**Calculated transverse speed of sound and shear modulus for crystals of space group C2/c that contain oxygen**

Below are 17 crystals of space group C2/c that contain oxygen. Their transverse speed of sound and shear modulus come from calculations with PBEsol, run in the unnamed code. The mean atomic mass is not a calculated result. It follows directly from the formula of each crystal.

```
crystal     transverse speed of sound (km/s)  mean atomic mass (u)  shear modulus (GPa)
Na2Al3AgO6                              3.90                  27.6                 70.7
YNbO4                                   3.46                  41.0                 67.5
Sc2GeO5                                 3.98                  30.3                 63.4
SbO2                                    3.08                  51.3                 63.2
Ga2GeO5                                 3.38                  36.5                 62.5
YBiO4                                   2.77                  60.3                 58.9
LuBiO4                                  2.42                  74.7                 57.6
LaNbO4                                  2.98                  49.3                 53.5
LaBiO4                                  2.61                  68.6                 52.8
Ca2In2O5                                3.02                  43.3                 48.5
SrCoGe2O6                               2.87                  38.8                 42.9
CaCdSi2O6                               3.07                  30.5                 39.3
FeSO4F                                  3.33                  24.4                 37.4
FeTeO4F                                 2.46                  38.1                 26.9
NaLiNb2O6                               2.55                  31.2                 25.7
MgTeH2O5                                2.57                  26.0                 24.1
TiO2                                    1.83                  26.6                  9.1
```

The transverse speed of sound and the shear modulus tend to move together. A crystal with a higher transverse speed of sound usually has a higher shear modulus as well. The tendency does not hold everywhere. Take FeSO4F and YBiO4. The transverse speed of sound of FeSO4F is 3.33 km/s and that of YBiO4 is 2.77 km/s, so FeSO4F has the higher transverse speed of sound. Even so, the shear modulus of FeSO4F is lower than that of YBiO4, 37.4 GPa compared with 58.9 GPa. The transverse speed of sound is highest for Sc2GeO5 (3.98 km/s) and lowest for TiO2 (1.83 km/s).